# Formation energy, mean nearest-neighbour distance and maximum zone-centre phonon frequency without LO shift for a set of crystals of space group P3m1

For 6 crystals of space group P3m1, formation energy, mean nearest-neighbour distance and maximum zone-centre phonon frequency without LO shift were calculated with r2SCAN using GPAW. The results are given below.

```
crystal,formation energy (eV/atom),mean nearest-neighbour distance (Å),"max. phonon at Γ, no LO shift (cm⁻¹)"
Zn2HgTe2Se,-0.4837,2.587,212.2
Zn2SeS,-0.9155,2.360,305.0
ZnCdHgTe3,-0.4301,2.739,175.2
ZnCdHgS3,-0.6581,2.437,326.4
Ga2BAs3,-0.1479,2.266,643.8
Ga3AlAs4,-0.4918,2.457,371.8
```

Within this set, mean nearest-neighbour distance does not follow formation energy in any clear way. Ga2BAs3 has the highest formation energy, at −0.1479 eV/atom. Zn2SeS has the lowest, at −0.9155 eV/atom.